Worked example: band gap, density and volume per atom of crystals that contain sulfur

For 13 crystals that contain sulfur, the band gap, density and volume per atom are given in the following table. The values were obtained from calculations with PBEsol in VASP.

```json
[
  {"crystal": "Li3BiS3 (R3c)", "band gap (eV)": 2.5, "density (g/cm³)": 4.063, "volume per atom (Å³)": 19.03},
  {"crystal": "Zn2SeS (Pm)", "band gap (eV)": 1.5, "density (g/cm³)": 4.830, "volume per atom (Å³)": 20.78},
  {"crystal": "MgAg2SiS4 (Aem2)", "band gap (eV)": 1.4, "density (g/cm³)": 3.902, "volume per atom (Å³)": 21.09},
  {"crystal": "NaLi2Bi3S6 (C2/m)", "band gap (eV)": 1.3, "density (g/cm³)": 5.450, "volume per atom (Å³)": 21.74},
  {"crystal": "NaNbS2 (P6_3/mmc)", "band gap (eV)": 0.6, "density (g/cm³)": 4.294, "volume per atom (Å³)": 17.40},
  {"crystal": "LiTaS3 (R3c)", "band gap (eV)": 0.6, "density (g/cm³)": 5.097, "volume per atom (Å³)": 18.51},
  {"crystal": "Sr2SeSO2 (R3m)", "band gap (eV)": 0.5, "density (g/cm³)": 4.144, "volume per atom (Å³)": 21.25},
  {"crystal": "WSnS5 (I4mm)", "band gap (eV)": 0.0, "density (g/cm³)": 3.710, "volume per atom (Å³)": 29.60},
  {"crystal": "Hg3SeS2 (R3)", "band gap (eV)": 0.0, "density (g/cm³)": 7.735, "volume per atom (Å³)": 26.65},
  {"crystal": "Ta2SnPbS4 (P-6m2)", "band gap (eV)": 0.0, "density (g/cm³)": 8.133, "volume per atom (Å³)": 20.83},
  {"crystal": "BaSnS3 (P3m1)", "band gap (eV)": 0.0, "density (g/cm³)": 4.282, "volume per atom (Å³)": 27.32},
  {"crystal": "LiSbSeS (Cc)", "band gap (eV)": 0.0, "density (g/cm³)": 4.660, "volume per atom (Å³)": 21.35},
  {"crystal": "ZnAg2GeSe2S2 (Fmm2)", "band gap (eV)": 0.0, "density (g/cm³)": 5.314, "volume per atom (Å³)": 22.49}
]
```

For WSnS5, the volume per atom is largest in the table, at 29.60 Å³. For NaNbS2, it is smallest, at 17.40 Å³. It can be seen that volume per atom and band gap mostly run in opposite directions: the crystals with a larger volume per atom usually have a smaller band gap. Not all crystals follow the trend, as NaLi2Bi3S6 and Ta2SnPbS4 show. The volume per atom is larger for NaLi2Bi3S6 (21.74 Å³ versus 20.83 Å³), but the band gap of NaLi2Bi3S6, 1.3 eV, is larger than that of Ta2SnPbS4, 0.0 eV. It should be kept in mind that such calculations cannot tell whether every crystal listed here can actually be made. Some are known only from calculations.